## Mean nearest-neighbour distance and surface energy of films that contain germanium: calculated values

This table contains 12 films that contain germanium. Their mean nearest-neighbour distance and surface energy were computed in LAMMPS 22 Jul 2025 with rigid-ion Morse.

```
crystal,crystal structure,film,mean nearest-neighbour distance (Å),surface energy (J/m²)
BaGeO3(001),P2_12_12_1,6.4 Å,1.90,0.495
Mg2Ge3O8(100),C2/m,9.7 Å,1.86,0.935
ZrGeO4(100),I-4m2,3.9 Å,1.84,1.713
Ti2GeSnO8(001),Immm,9.8 Å,1.88,1.756
SiGeSn2O8(010),Cmm2,9.6 Å,1.83,1.838
ZnGeO3(10-11),R-3,12.4 Å,1.83,1.863
MgGeO3(10-11),R-3,12.3 Å,1.84,1.930
SiGeO4(010),P2_12_12,9.4 Å,1.69,1.939
GeSnO4(100),Cmmm,16.3 Å,1.89,2.124
TiGeO4(100),Pmn2_1,7.3 Å,1.81,2.395
Al4GeO8(001),C2/m,15.1 Å,1.75,2.408
Al2SiGeO7(010),Cm,3.9 Å,1.72,2.704
```

The surface energy ranges from 0.495 J/m² for BaGeO3(001) to 2.704 J/m² for Al2SiGeO7(010). Crystals with a larger mean nearest-neighbour distance tend to have a lower surface energy. One exception is given by GeSnO4(100), whose mean nearest-neighbour distance (1.89 Å) is larger than that of SiGeSn2O8(010) (1.83 Å) while its surface energy (2.124 J/m²) is higher than that of SiGeSn2O8(010) (1.838 J/m²).